Crystals that contain antimony: density and band gap

For 9 crystals that contain antimony, the density and band gap were calculated at the r2SCAN level in the unnamed code. The results are tabulated below. Unlike the other columns, the mean atomic mass came directly from the composition.

| crystal | structure | density (g/cm³) | band gap (eV) | mean atomic mass (u) |
|---|---|---|---|---|
| Na3SbSe2S2 | Fmm2 | 3.4 | 1.87 | 52 |
| Al2GaInSbP3 | P1 | 4.0 | 1.07 | 57 |
| Al3Ga2Sb5 | C2 | 4.7 | 1.20 | 83 |
| AlGaInSb3 | Cm | 5.1 | 0.68 | 96 |
| In4SbAsP2 | I-42m | 5.2 | 0.33 | 90 |
| Ga4Sb3P | P-43m | 5.3 | 0.22 | 84 |
| In4CdSb4S | R3m | 5.4 | 0.00 | 109 |
| NaScBi2Sb2 | Pm | 7.2 | 0.00 | 122 |
| AuSb2 | Pa-3 | 9.6 | 0.00 | 147 |

The mean band gap was 0.98 eV among the 3 crystals that contain aluminium and 0.40 eV among the rest. A higher density mostly went together with a smaller band gap. Against the tendency, Al3Ga2Sb5 shows a higher density than Al2GaInSbP3 (4.7 g/cm³ vs. 4.0 g/cm³), while its band gap is larger (1.20 eV vs. 1.07 eV).